Gathered in the table are 8 crystals of space group Im-3m, together with their elastic constant C44, elastic constant C11 and formation energy as calculated with VASP using PBEsol.

| crystal | C44 (GPa) | C11 (GPa) | formation energy (eV/atom) |
|---|---|---|---|
| Nb3W5 | 101 | 451.28 | −0.07 |
| Nb7Au | 74 | 290.64 | −0.07 |
| NbAu7 | 36 | 172.79 | 0.17 |
| Mn3AlPt4 | 108 | 132.76 | −0.41 |
| Cs3RbF4 | 4 | 82.57 | −2.58 |
| Cs3RbCl4 | 9 | 38.77 | −1.98 |
| Cs3RbBr4 | 8 | 32.19 | −1.87 |
| Cs3RbI4 | 7 | 25.84 | −1.68 |

At one end of the range of elastic constants C44 stands Mn3AlPt4 with 108 GPa, at the other Cs3RbF4 with 4 GPa. In most of these crystals a higher elastic constant C44 is matched by a higher elastic constant C11, although this holds as a tendency rather than a rule. One pair that goes against it is Mn3AlPt4 and Nb7Au. Although Mn3AlPt4 has the higher elastic constant C44, 108 GPa compared with 74 GPa, its elastic constant C11 of 132.76 GPa is lower than the 290.64 GPa of Nb7Au.